# Band gap and net spin moment per atom for a set of crystals of three elements

The table lists band gap and net spin moment per atom for 16 crystals of three elements, calculated with TASK in VASP 6.6.1. Before the property calculations, each structure was relaxed with r2SCAN.

| crystal | structure | band gap (eV) | net moment per atom (μB) |
|---|---|---|---|
| Fe2PtPb | F-43m | 0.0 | 1.593 |
| Mn3TeO6 | R-3 | 1.4 | 1.500 |
| Mn3WO6 | R-3 | 1.6 | 1.500 |
| Mn3MoO6 | R-3 | 0.5 | 1.500 |
| Fe2PtSn | F-43m | 0.0 | 1.499 |
| GaFe2Pt | F-43m | 0.0 | 1.491 |
| Fe2PtSi | F-43m | 0.0 | 1.457 |
| GaFeCo2 | Heusler | 0.0 | 1.401 |
| AlFeCo2 | Heusler | 0.0 | 1.281 |
| TiMn2Ga5 | I4/mmm | 0.0 | 0.805 |
| SrCoF6 | R-3m | 1.0 | 0.625 |
| CoNi2Pt12 | I4/m | 0.0 | 0.621 |
| CuSnO3 | R-3 | 0.0 | 0.200 |
| ZrVO4 | Pc | 0.3 | 0.167 |
| VSnO4 | Cmmm | 0.4 | 0.167 |
| VSnO4 | P-42_1m | 0.6 | 0.167 |

A plot of band gap against net spin moment per atom for these crystals would show scatter rather than a trend. Mean net spin moment per atom: 0.167 μB for the 3 crystals that contain vanadium, 1.190 μB for the remaining ones. Although Mn3TeO6 and GaFe2Pt almost match in net spin moment per atom, at 1.500 μB and 1.491 μB, their band gaps differ clearly, at 1.4 eV and 0.0 eV.